**Crystals of space group P4/mbm: calculated mean nearest-neighbour distance and formation energy**

This table gives the mean nearest-neighbour distance and formation energy of 9 crystals of space group P4/mbm, as obtained from PET-MAD-S 1.6 calculations carried out in UPET. The mean atomic mass in the table is not a result of the calculations. It follows directly from the chemical formula.

```json
[
  {"crystal": "CsPbI3", "mean nearest-neighbour distance (Å)": 3.35, "mean atomic mass (u)": 144.16, "formation energy (eV/atom)": -1.34},
  {"crystal": "Hf3Si2", "mean nearest-neighbour distance (Å)": 2.61, "mean atomic mass (u)": 118.33, "formation energy (eV/atom)": -0.85},
  {"crystal": "KBaI3", "mean nearest-neighbour distance (Å)": 3.47, "mean atomic mass (u)": 111.43, "formation energy (eV/atom)": -1.98},
  {"crystal": "KSrI3", "mean nearest-neighbour distance (Å)": 3.34, "mean atomic mass (u)": 101.48, "formation energy (eV/atom)": -1.96},
  {"crystal": "KCaI3", "mean nearest-neighbour distance (Å)": 3.23, "mean atomic mass (u)": 91.98, "formation energy (eV/atom)": -1.92},
  {"crystal": "Ga5Mo2", "mean nearest-neighbour distance (Å)": 2.66, "mean atomic mass (u)": 77.22, "formation energy (eV/atom)": -0.12},
  {"crystal": "V2Al5", "mean nearest-neighbour distance (Å)": 2.64, "mean atomic mass (u)": 33.83, "formation energy (eV/atom)": -0.23},
  {"crystal": "YB4", "mean nearest-neighbour distance (Å)": 1.91, "mean atomic mass (u)": 26.43, "formation energy (eV/atom)": -0.68},
  {"crystal": "KAlF4", "mean nearest-neighbour distance (Å)": 1.96, "mean atomic mass (u)": 23.68, "formation energy (eV/atom)": -3.67}
]
```

The largest mean nearest-neighbour distance in the table belongs to KBaI3, with 3.47 Å, and the smallest mean nearest-neighbour distance to YB4, with 1.91 Å. Looking down the table, one sees that the mean atomic mass mostly follows the mean nearest-neighbour distance: crystals with a larger mean nearest-neighbour distance usually have a higher mean atomic mass. KCaI3 is an exception to this trend: its mean nearest-neighbour distance is larger than that of Hf3Si2 (3.23 Å against 2.61 Å), yet its mean atomic mass is lower (91.98 u against 118.33 u). The series KCaI3 3.23 Å, KSrI3 3.34 Å, KBaI3 3.47 Å differs in a single element, taken from successive rows of one group, and the mean nearest-neighbour distance grows steadily along it.